Crystals that contain lithium and their calculated maximum atomic spin moments

For 9 crystals that contain lithium we calculated the maximum atomic spin moments with HSE03 in the unnamed plane-wave code, and the table collects the results. One thing to keep in mind is that the structures were relaxed with PBEsol before these calculations were done. The mean atomic mass is not a calculated result. It follows directly from the formula.

| crystal | max. spin moment of an atom (μB) | mean atomic mass (u) |
|---|---|---|
| LiV2O5 (Pmmn) | 0.40 | 23.6 |
| LiFeO2 (R-3m) | 0.92 | 23.7 |
| LiNiO2 (R-3m) | 1.13 | 24.4 |
| LiNbVO4 (P4_322) | 2.04 | 30.7 |
| LiNbCoO4 (P4_322) | 2.59 | 31.8 |
| LiNbCrO4 (P4_322) | 2.67 | 30.8 |
| LiCo2O4 (Imma) | 2.98 | 27.0 |
| LiMn2O4 (Imma) | 3.13 | 25.8 |
| LiNbMnO4 (P4_322) | 4.14 | 31.3 |

If you sort by mean atomic mass, the maximum atomic spin moment tends to climb along with it. It is a tendency, not a strict rule. One pair that breaks the pattern is LiNbCoO4 and LiMn2O4. The mean atomic mass of LiNbCoO4 is 31.8 u and that of LiMn2O4 is 25.8 u, yet the maximum atomic spin moment of LiNbCoO4, 2.59 μB, is smaller than the 3.13 μB of LiMn2O4.

A quick split helps here: the 4 crystals that contain niobium come to 2.86 μB in mean maximum atomic spin moment, the others to 1.71 μB. Of all the crystals here, LiNbMnO4 has the largest maximum atomic spin moment, at 4.14 μB, and LiV2O5 has the smallest, at 0.40 μB.